**Crystals of space group P4/mmm: calculated density of states near the Fermi level and volume per atom**

For 9 crystals of space group P4/mmm, the density of states near the Fermi level and volume per atom listed here were calculated with TM, using VASP 6.6.1. Mean atomic masses are taken from the formula rather than from the calculations.

```
crystal    DOS within 0.2 eV of the Fermi level (states/eV per atom)  mean atomic mass (u)  volume per atom (Å³)
LuAl2GaO6                                                       0.31                  39.5                   9.7
TaRuPb2O6                                                       0.24                  79.2                  13.0
TiAl2Co                                                         0.73                  40.2                  13.5
AuPd2Sn                                                         0.61                 132.1                  16.5
AgPd2Sn                                                         0.55                 109.9                  16.4
LuAl2InO6                                                       0.09                  44.0                   9.8
CuPd2Sn                                                         0.39                  98.8                  15.1
TiAl2Ni                                                         0.49                  40.1                  13.7
AlCuPt2                                                         0.19                 120.2                  13.6
```

Of the crystals listed, AuPd2Sn has the largest volume per atom, 16.5 Å³, and LuAl2GaO6 the smallest, 9.7 Å³. A higher mean atomic mass is, for the most part, accompanied by a larger volume per atom.

Against this tendency, TaRuPb2O6 has a higher mean atomic mass than TiAl2Ni (79.2 u against 40.1 u) but a smaller volume per atom (13.0 Å³ against 13.7 Å³). On average, the volume per atom is 10.8 Å³ for the 3 crystals that contain oxygen, against 14.8 Å³ for the rest. Down the series CuPd2Sn 15.1 Å³, AgPd2Sn 16.4 Å³, AuPd2Sn 16.5 Å³, the volume per atom rises at each step. For LuAl2GaO6 and TiAl2Ni, the mean atomic mass is close (39.5 u and 40.1 u), whereas the volume per atom is not (9.7 Å³ and 13.7 Å³).